# Crystals that contain lead compared by minimum direct gap and volume per atom

This table brings together 18 crystals that contain lead and their minimum direct gap and volume per atom. The numbers come from PBEsol calculations run in Quantum ESPRESSO.

| crystal | minimum direct gap (eV) | volume per atom (Å³) |
|---|---|---|
| CaGe2PbO6 (P4/mmm) | 0.5 | 10.9 |
| SrTi2PbO6 (I-42m) | 2.0 | 11.9 |
| Si3PbC4 (P3m1) | 1.2 | 12.1 |
| SrTi2PbO6 (I4mm) | 2.1 | 12.1 |
| NbAlPb2O6 (P4/mmm) | 0.8 | 12.1 |
| HfTi2Pb3O9 (Cmmm) | 2.1 | 12.7 |
| Ge4PbO9 (C2) | 3.8 | 12.8 |
| SrCaTiPbO6 (I-4) | 1.8 | 12.8 |
| ZrTi2Pb3O9 (Pm) | 2.2 | 13.2 |
| SrZr2PbO6 (P4/mmm) | 3.1 | 14.1 |
| CaPb2O5 (C2/c) | 0.5 | 15.4 |
| Pb5SeS4 (R-3m) | 0.2 | 26.1 |
| Pb5Te2Se2S (R3m) | 0.4 | 29.6 |
| PbBr2 (fluorite) | 2.8 | 32.0 |
| CsPbCl3 (cubic perovskite) | 1.8 | 35.3 |
| ZnHg2PbTe4 (R3m) | 0.2 | 35.3 |
| PbBr2 (rutile) | 2.6 | 37.3 |
| PbTe (P6_3/mmc) | 1.0 | 41.3 |

We looked for a connection between the minimum direct gap and the volume per atom in these data, but there is no clear one. The volume per atom ranges from 10.9 Å³ for CaGe2PbO6 up to 41.3 Å³ for PbTe.